Consider the following 16 crystals that contain oxygen. Their transverse speed of sound and longitudinal speed of sound were calculated using SevenNet at the SevenNet-l3i5 level, and the results are given in the table. The mean atomic mass is not a result of the calculations. It follows directly from the chemical formula.

```
crystal,structure,transverse speed of sound (km/s),mean atomic mass (u),longitudinal speed of sound (km/s)
MgAl2O4,spinel,5.23,20.32,9.44
HfSiO4,Cmmm,4.20,45.10,7.55
TiGeO3,cubic perovskite,4.18,33.70,8.07
LiScO2,R-3m,4.13,20.97,7.57
Ba2ZrRuO6,P4/mmm,3.58,56.29,6.38
TaAlO4,Pnc2,3.40,45.32,6.56
LuScTi2O7,C2/m,3.08,38.88,6.40
SnSiO3,P2/c,3.07,38.96,5.19
MgRuO3,R-3,2.93,34.67,6.35
LuTa2AlO8,P2,2.83,57.65,5.73
Si2GeSnO8,C2,2.64,31.29,3.70
Al3BiO6,Cm,2.45,38.59,5.15
Ba2PbBiO6,C2/m,2.34,78.68,4.53
PbBiO3,cubic perovskite,2.15,92.84,4.26
In2Pb2O5,Ima2,1.81,80.45,3.57
Ba3Sr3GaBiO2,P-4m2,1.62,98.56,3.01
```

Of all the crystals listed, MgAl2O4 has the highest transverse speed of sound (5.23 km/s) and Ba3Sr3GaBiO2 the lowest (1.62 km/s). As a general tendency, where the longitudinal speed of sound is higher, the transverse speed of sound is higher too. This does not hold for every pair. Although the longitudinal speed of sound of Ba2PbBiO6 (4.53 km/s) is higher than that of Si2GeSnO8 (3.70 km/s), the transverse speed of sound of Ba2PbBiO6 is lower: 2.34 km/s against 2.64 km/s. Averaged over the 4 crystals that contain bismuth, the transverse speed of sound comes to 2.14 km/s, compared with 3.42 km/s for the rest.